Crystals of space group P6_3/mmc, calculated mean nearest-neighbour distance and density

Values of mean nearest-neighbour distance and density for 7 crystals of space group P6_3/mmc follow. They were calculated with MEAM in LAMMPS 22 Jul 2025.

```
crystal  mean nearest-neighbour distance (Å)  density (g/cm³)
TiNi3                                 2.5174             7.73
C                                     1.5202             3.54
Ti3Al                                 2.8344             4.17
Co2Pd                                 2.4652             9.57
Cu                                    2.5533             8.94
Pt                                    2.7647            21.54
CoNi3                                 2.4821             8.86
```

These entries show no clear dependence of the mean nearest-neighbour distance on the density. Of all entries, Pt has the highest density and C the lowest density, at 21.54 g/cm³ and 3.54 g/cm³.